Crystals of three elements and their elastic constant C12 and volume per atom

For 11 crystals of three elements, the elastic constant C12 and volume per atom were calculated with SevenNet-0, using SevenNet 0.13.0, and the results are collected in the following table.

| crystal | structure | C12 (GPa) | volume per atom (Å³) |
|---|---|---|---|
| VMo2N3 | P-6m2 | 242.90 | 9.697 |
| Co3Ni3Cu2 | P4mm | 144.75 | 11.127 |
| Co4GeAs | P-6m2 | 344.52 | 11.661 |
| HfTaC2 | P-3m1 | 132.36 | 12.309 |
| ZrFeO3 | R3c | 119.04 | 12.328 |
| Ga2SeO2 | I4/mmm | 138.62 | 13.620 |
| Zn2SeS | R-3m | 63.71 | 18.009 |
| LaHS | P4/nmm | 59.02 | 18.350 |
| Na5CuSb2 | R-3m | 22.09 | 26.417 |
| In3SbAs2 | P3m1 | 29.39 | 31.906 |
| K2Ba3Sr3 | R3m | 13.07 | 59.813 |

A tendency can be seen in the table: a higher elastic constant C12 mostly comes with a smaller volume per atom. Not every pair follows this pattern. For Co4GeAs the elastic constant C12 is 344.52 GPa and for VMo2N3 it is 242.90 GPa, so Co4GeAs has the higher elastic constant C12, yet the volume per atom of Co4GeAs, 11.661 Å³, is larger than the 9.697 Å³ of VMo2N3. The volume per atom ranges from 9.697 Å³ for VMo2N3 to 59.813 Å³ for K2Ba3Sr3.